Below are 8 films that contain germanium with their density of states near the Fermi level, surface energy, work function and mean nearest-neighbour distance. All values come from PBEsol calculations run in the unnamed code.

```
crystal          crystal structure    film  DOS within 0.2 eV of the Fermi level (states/eV per atom)  surface energy (J/m²)  work function (eV)  mean nearest-neighbour distance (Å)
CoNiSiGe(001)               P2_1/m  11.7 Å                                                       0.61                   1.95                 4.5                               2.2686
Ni4SiGe(100)                Pmn2_1   7.5 Å                                                       0.67                   2.00                 5.0                               2.3353
Ni3Ge(311)              Cu3Au type   6.4 Å                                                       1.13                   2.36                 4.8                               2.3546
Y2Ni2Ge(100)                  Immm   4.1 Å                                                       0.79                   1.46                 3.4                               2.4751
TiSiGe(001)                   P2/c   9.0 Å                                                       0.57                   1.90                 4.7                               2.5234
ZrTiSi2Ge2(100)                 C2  10.9 Å                                                       0.49                   1.69                 4.1                               2.5783
ZrPtGe2(010)                Pmn2_1  18.6 Å                                                       0.43                   1.32                 3.8                               2.5876
Ge3Pb(11-20)                  P3m1   6.3 Å                                                       0.47                   0.62                 4.8                               2.5933
```

Across the table the surface energy ranges from 0.62 J/m² for Ge3Pb(11-20) to 2.36 J/m² for Ni3Ge(311). The mean nearest-neighbour distance mostly runs against the surface energy. A crystal whose surface energy is higher usually has a smaller mean nearest-neighbour distance. Ni3Ge(311) and CoNiSiGe(001) break the pattern. Ni3Ge(311) has the higher surface energy, 2.36 J/m² to 1.95 J/m², but its mean nearest-neighbour distance is larger, 2.3546 Å to 2.2686 Å.